This section reports calculated values of the minimum direct gap, effective electron mass and formation energy for 13 crystals of three elements. All calculations were carried out in the unnamed code at the r2SCAN level.

| crystal | structure | minimum direct gap (eV) | electron mass (mₑ) | formation energy (eV/atom) |
|---|---|---|---|---|
| SrAg2O2 | I4_1/amd | 1.79 | 0.871 | -1.2836 |
| CsAsF6 | R-3 | 6.80 | 0.867 | -2.6686 |
| KIn2Cl3 | Immm | 2.48 | 0.527 | -1.3499 |
| NaHO | P2_1/m | 3.69 | 0.507 | -1.4309 |
| Sr3Nb2O8 | R-3m | 5.01 | 0.448 | -3.1483 |
| SrSnO3 | P6_3mc | 3.04 | 0.376 | -2.1996 |
| Ba3In2O6 | I4/mmm | 1.97 | 0.359 | -2.4136 |
| Zr3HfS8 | I-42m | 1.48 | 0.330 | -1.5933 |
| Mg3Zn3N4 | P2/m | 1.33 | 0.225 | -0.4409 |
| Ca3Mg3N4 | P2/m | 0.84 | 0.184 | -0.8234 |
| Ag2HCl | R-3m | 0.71 | 0.155 | -0.1348 |
| Zn5Cd2Te7 | R3m | 1.35 | 0.108 | -0.5443 |
| In3As2P | Cmc2_1 | 0.45 | 0.034 | -0.3788 |

In general, the minimum direct gap is smaller where the formation energy is higher. Against this tendency, NaHO has a higher formation energy than Ba3In2O6 (-1.4309 eV/atom and -2.4136 eV/atom) but a larger minimum direct gap (3.69 eV and 1.97 eV). Averaged over the 5 crystals that contain oxygen, the formation energy is -2.0952 eV/atom. The average for the other crystals is -0.9918 eV/atom. The formation energy ranges from -3.1483 eV/atom for Sr3Nb2O8 to -0.1348 eV/atom for Ag2HCl.